Calculated band gaps, crystals with the zinc-blende structure

We calculate band gaps for 10 crystals with the zinc-blende structure with AM05, running Elk 10.4.9, and list the results below. Before these calculations, another method, PBE, relaxes the crystal structures. We take the mean atomic mass from the formula, not from the calculations.

```
crystal,mean atomic mass (u),band gap (eV)
SiSn,73.4,0.40
BeTe,68.3,2.00
BSb,66.3,0.75
BeS,20.5,3.04
SiGe,50.4,0.59
BeSe,44.0,2.61
GeSn,95.7,0.00
AlN,20.5,3.19
CdS,72.2,1.01
ZnTe,96.5,1.06
```

The table shows the mean atomic mass mostly running against the band gap: larger band gap, lower mean atomic mass. Not every pair follows the pattern. For ZnTe and SiGe, the band gaps are 1.06 eV and 0.59 eV, so ZnTe has the larger band gap, yet the mean atomic masses are 96.5 u and 50.4 u, and the mean atomic mass of ZnTe is the higher one. Among these crystals, AlN shows the largest band gap (3.19 eV), while GeSn shows the smallest (0.00 eV). Mean band gap: 2.55 eV for the 3 crystals that contain beryllium, 1.00 eV for all others. Down one group of the periodic table the band gap decreases step by step: BeS 3.04 eV, BeSe 2.61 eV, BeTe 2.00 eV.